### Point defects in crystals that contain gallium: maximum shift of a host atom and defect formation energy

For 14 point defects in crystals that contain gallium, I calculated the maximum shift of a host atom and defect formation energy with MACE-MPA-0+D3(BJ), using MACE. The values are collected below.

```
crystal     crystal structure                                                                                defect  max. shift of a host atom (Å)  defect formation energy (eV)
Al3Ga2InN6                 Pm                                      N-on-Al antisite (site 3 of 3), cell of 24 atoms                           0.29                         9.016
Al2Ga3InN6                 Cm                                            Al vacancy (site 2 of 2), cell of 35 atoms                           0.29                         8.662
Al2GaInO6                  R3                                                     Ga interstitial, cell of 41 atoms                           0.37                         5.518
Sc2GaN3                 P-3m1  N vacancy (next to 6 Sc), −0.5% biaxial strain in the (0001) plane, cell of 23 atoms                           0.05                         4.290
Ga6AsP5                  P3m1                                             P vacancy (site 3 of 5), cell of 35 atoms                           0.58                         2.803
GaAs              zinc blende                                                   As-on-Ga antisite, cell of 32 atoms                           0.06                         2.298
Ga2AsP                  P-4m2             P-on-Ga antisite, +1% biaxial strain in the (001) plane, cell of 32 atoms                           0.08                         1.924
GaAlAs2                 P-4m2                                                   Ga-on-As antisite, cell of 32 atoms                           0.04                         1.752
Ga4TeSeS2                P3m1                                                   Ga-on-Te antisite, cell of 32 atoms                           0.38                         1.679
Ga3Te2Se                    –                                     Ga vacancy (site 6 of 6), sheet, cell of 35 atoms                           0.83                         1.569
Ga3InSe2S2               P3m1                                           Se vacancy (next to 3 In), cell of 31 atoms                           0.33                         1.513
Sc2GaInO6                  R3                                                      O interstitial, cell of 41 atoms                           0.73                         1.441
GaIn2P3                  P3m1                                                   In-on-Ga antisite, cell of 24 atoms                           0.14                         0.286
Mg2AlGa3O8                 Cm                                     Mg-on-Ga antisite (4-fold site), cell of 28 atoms                           0.11                        -0.619
```

The defect formation energy ranges from -0.619 eV for the Mg-on-Ga antisite in Mg2AlGa3O8 to 9.016 eV for the N-on-Al antisite in Al3Ga2InN6. Comparing the defect formation energy with the maximum shift of a host atom across the table, no consistent relation emerges. The defect energies are for neutral defects, with atoms exchanged against the pure elements.